**Calculated minimum optical phonon frequency, density and maximum zone-centre phonon frequency without LO shift for crystals of space group P6_3/mmc**

For 6 crystals of space group P6_3/mmc, minimum optical phonon frequency, density and maximum zone-centre phonon frequency without LO shift were calculated with PET-MAD-S 1.6+D3(BJ) using UPET 0.3.1 and are tabulated below.

| crystal | min. optical phonon at Γ (cm⁻¹) | density (g/cm³) | max. phonon at Γ, no LO shift (cm⁻¹) |
|---|---|---|---|
| InTe | 16.3 | 5.682 | 208 |
| NaHgSb | -54.1 | 6.685 | 148 |
| CsHgSb | 28.1 | 6.346 | 136 |
| InS | 22.4 | 4.628 | 304 |
| InSe | 17.7 | 5.466 | 234 |
| GaInSe3 | -131.8 | 5.713 | 271 |

The highest density belongs to NaHgSb, at 6.685 g/cm³. The lowest density belongs to InS, at 4.628 g/cm³. In most cases a crystal with a higher density has a lower maximum zone-centre phonon frequency without LO shift. NaHgSb is an exception: its density is higher than that of CsHgSb (6.685 g/cm³ against 6.346 g/cm³), yet its maximum zone-centre phonon frequency without LO shift is higher (148 cm⁻¹ against 136 cm⁻¹). Along InS 4.628 g/cm³, InSe 5.466 g/cm³, InTe 5.682 g/cm³, where one element descends its group, the density rises steadily. The table gives imaginary frequencies as negative values. Any such value means that the structure is not stable in this form.